**Point defects in crystals that contain silicon: distance to the site's neighbours and change in volume per atom**

Calculated values (PBEsol, VASP) of the distance to the site's neighbours and change in volume per atom for 8 point defects in crystals that contain silicon follow.

<table>
<tr><th>crystal</th><th>crystal structure</th><th>defect</th><th>mean distance to neighbours (Å)</th><th>change in volume (%)</th></tr>
<tr><td>SiO2</td><td>P3_121</td><td>11.1% Sb</td><td>1.97</td><td>6.6</td></tr>
<tr><td>Cs2SiAs2</td><td>Ibam</td><td>25% Sn</td><td>2.63</td><td>6.2</td></tr>
<tr><td>Si5SnC6</td><td>P3m1</td><td>5.56% P</td><td>2.22</td><td>3.2</td></tr>
<tr><td>Si3GeO8</td><td>C2/m</td><td>4.17% N</td><td>1.84</td><td>0.5</td></tr>
<tr><td>Si3Ge3Sn2</td><td>Cm</td><td>12.5% As</td><td>2.56</td><td>-0.7</td></tr>
<tr><td>IrSi</td><td>P2_13</td><td>Mn-doped, cell of 32 atoms</td><td>2.67</td><td>-0.9</td></tr>
<tr><td>Y2Si2O7</td><td>P2_1/c</td><td>25% Zr</td><td>2.19</td><td>-1.5</td></tr>
<tr><td>Si3Ge5Sn2</td><td>C2</td><td>20% C</td><td>2.07</td><td>-12.1</td></tr>
</table>

Distance to the site's neighbours ranges from 1.84 Å for Si3GeO8 with 4.17% N to 2.67 Å for Mn-doped IrSi. Knowing the distance to the site's neighbours of a crystal in this table says little about its change in volume per atom. For the 3 crystals that contain oxygen, the mean distance to the site's neighbours is 2.00 Å, against 2.43 Å for the others.